Computed change in volume per atom, substitution energy and gap between filled and empty levels for scandium-doped crystals

This table gathers change in volume per atom, substitution energy and gap between filled and empty levels for 6 scandium-doped crystals. All of them came from PBEsol calculations run in the unnamed plane-wave code.

| crystal | crystal structure | defect | change in volume (%) | substitution energy (eV) | gap between filled and empty levels (eV) |
|---|---|---|---|---|---|
| ThSnI6 | P-31c | Sc-doped, cell of 32 atoms | −3.8 | 1.345 | 0.0 |
| CaWO4 | I4_1/a | Sc-doped, cell of 48 atoms | −2.8 | 1.083 | 0.0 |
| Ba2LaNbO6 | C2/m | Sc-doped, cell of 40 atoms | −2.5 | −0.710 | 2.9 |
| KLaHf2O6 | I-42m | Sc-doped, cell of 40 atoms | −1.5 | 0.974 | 3.8 |
| ZrSO | P4/nmm | Sc-doped, cell of 24 atoms | −0.1 | 0.929 | 0.0 |
| K2NaAlF6 | Fm-3m | Sc-doped, cell of 40 atoms | 3.6 | −0.970 | 6.9 |

Where the gap between filled and empty levels was larger, the substitution energy was usually lower. Not every pair followed this tendency. Sc-doped KLaHf2O6 had the larger gap between filled and empty levels (3.8 eV against 2.9 eV for Sc-doped Ba2LaNbO6), yet its substitution energy was higher: 0.974 eV against −0.710 eV. The defects were neutral, and their energies referred to atoms exchanged with the pure elements.